# Minimum direct gaps of crystals that contain nitrogen

The table lists the minimum direct gaps of 7 crystals that contain nitrogen, calculated with PBE in PySCF. All structures were relaxed with LDA before these calculations. The formula alone fixes the mean atomic mass, so it is not a calculated result.

\begin{tabular}{lrr}
\hline
crystal & minimum direct gap (eV) & mean atomic mass (u) \\
\hline
Al3InN4 (Pm-3m) & 3.396 & 31.5 \\
AlB2N3 (P6\_3mc) & 5.018 & 15.1 \\
AlGaIn6N8 (P3m1) & 0.481 & 56.1 \\
Sc3InN4 (Pm-3m) & 0.679 & 38.2 \\
GaInN2 (P3m1) & 0.378 & 53.1 \\
Sc2InN3 (P3m1) & 1.898 & 41.1 \\
TiSi5N8 (I-4) & 2.786 & 21.5 \\
\hline
\end{tabular}

AlB2N3 has the largest minimum direct gap in the table, 5.018 eV, and GaInN2 the smallest, 0.378 eV. The table shows a tendency for the minimum direct gap to decrease as the mean atomic mass increases.

Compare Al3InN4 with TiSi5N8: Al3InN4 has the higher mean atomic mass (31.5 u versus 21.5 u) but the larger minimum direct gap (3.396 eV versus 2.786 eV). The 3 crystals that contain aluminium have a mean minimum direct gap of 2.965 eV, the others one of 1.435 eV.